Calculated with HSE06@PBE in GPAW 26.7.0, the ionisation energy, electron affinity and band gap of 15 films that contain oxygen are collected in the table below. Structures come from a prior relaxation with LDA.

```
crystal	crystal structure	film	ionisation energy (eV)	electron affinity (eV)	band gap (eV)
GeO2(101)	rutile	4.8 Å	9.539	4.2	5.325
SnSiO4(100)	P-42_1m	8.9 Å	8.971	5.2	3.789
SnO2(100)	I4_1/amd	4.0 Å	8.690	5.1	3.566
HfSnO4(100)	Cmmm	10.1 Å	8.449	5.5	2.914
Ga2O3(100)	C2/m	17.7 Å	8.313	4.1	4.207
Al2O3(0001)	–	9 Å, Al at the surface	7.699	1.3	6.381
YClO(101)	P4/nmm	9.9 Å	7.567	1.7	5.866
GaInO3(0001)	R-3	9.3 Å	7.535	3.9	3.590
CaHfO2F2(11-20)	R3m	7.3 Å	7.246	1.0	6.239
SiGeN2O(010)	Cc	5.6 Å	7.203	3.8	3.406
MgO(110)	zinc blende	6.4 Å	6.916	2.4	4.559
Ta2O5(010)	Cmmm	12.9 Å	6.790	4.0	2.818
In2O3(0001)	R-3c	4.8 Å	6.653	3.9	2.748
HfO2(100)	P4_2/nmc	5.3 Å	5.645	1.5	4.115
SrO(110)	rock salt	3.6 Å	4.378	1.2	3.184
```

The electron affinity ranges from 1.0 eV for CaHfO2F2(11-20) to 5.5 eV for HfSnO4(100). Where the ionisation energy is higher, the electron affinity is usually larger too.

Al2O3(0001) and Ta2O5(010) run against this tendency: Al2O3(0001) has the higher ionisation energy (7.699 eV against 6.790 eV), yet its electron affinity is smaller, 1.3 eV against 4.0 eV. The comparison of CaHfO2F2(11-20) with In2O3(0001) gives one more exception. Although CaHfO2F2(11-20) has the higher ionisation energy (7.246 eV against 6.653 eV), its electron affinity is smaller than that of In2O3(0001) (1.0 eV against 3.9 eV). For the rest of the table the mean electron affinity is 2.8 eV, compared with 5.3 eV for the 3 crystals that contain tin. With almost equal ionisation energies of 7.567 eV and 7.535 eV, the crystals YClO(101) and GaInO3(0001) still differ in electron affinity, at 1.7 eV and 3.9 eV.